**Volume per atom and Fermi velocity of crystals that contain silver**

Calculations with PBE in SIESTA 5.4.2 were performed for 11 crystals that contain silver, and the resulting volume per atom and Fermi velocity are collected in the table below.

```
crystal  structure  volume per atom (Å³)  mean Fermi velocity (×10⁵ m/s)
FeAgSO         R3m                  13.7                             2.6
CuAgPt2    Heusler                  15.4                             2.9
Cu2AgIr      I-4m2                  14.2                             2.6
AgAs2       I4/mmm                  22.0                             9.9
AgPd2Sn      P-6m2                  20.3                             6.8
MgAg     CsCl type                  18.6                            12.9
FeAg          R-3m                  15.3                             3.9
InCdAg2       Pmm2                  20.2                            11.5
NbAg     CsCl type                  18.1                             3.5
Al2CuAg    Heusler                  15.3                             9.4
Al2NiAg        R3m                  15.1                             5.2
```

- As a rule, the crystals with the larger volume per atom are also those with the higher Fermi velocity.
- This does not hold for CuAgPt2 and Al2NiAg. The volume per atom of CuAgPt2 is larger (15.4 Å³ against 15.1 Å³), but its Fermi velocity is lower (2.9 ×10⁵ m/s against 5.2 ×10⁵ m/s).
- A similar volume per atom does not imply a similar Fermi velocity: CuAgPt2 and Al2CuAg, at 15.4 Å³ and 15.3 Å³, have a Fermi velocity of 2.9 ×10⁵ m/s and 9.4 ×10⁵ m/s respectively.